## Calculated electron affinity and ionisation energy of sheets that contain sulfur

The table lists the electron affinity and ionisation energy of 12 sheets that contain sulfur, calculated with HSE06+D3 in VASP.

```
crystal                       form  electron affinity (eV)  ionisation energy (eV)
V2Pd3S8                   2 layers                     5.0                     7.4
SnS2                      2 layers                     4.9                     7.4
SiS2                  single layer                     4.7                     7.0
ZrHf4S10              single layer                     5.0                     7.0
ZrS3                      2 layers                     4.6                     6.6
InS                       4 layers                     4.5                     6.4
WMoS4                 single layer                     3.9                     6.2
Hf2TiSe4S2            single layer                     5.1                     6.1
InSbS                     2 layers                     3.5                     5.6
SiS                       4 layers                     4.5                     5.4
SbS2                      2 layers                     3.2                     5.2
As2Te2S     turned 180°, Te over S                     3.8                     5.1
```

In the table, the largest electron affinity belongs to Hf2TiSe4S2 (5.1 eV) and the smallest electron affinity to SbS2 (3.2 eV). The electron affinity and the ionisation energy tend to increase together across the table. The tendency does not hold for Hf2TiSe4S2 and SiS2: the electron affinity of Hf2TiSe4S2 is larger (5.1 eV against 4.7 eV), but its ionisation energy, 6.1 eV, is lower than that of SiS2, 7.0 eV.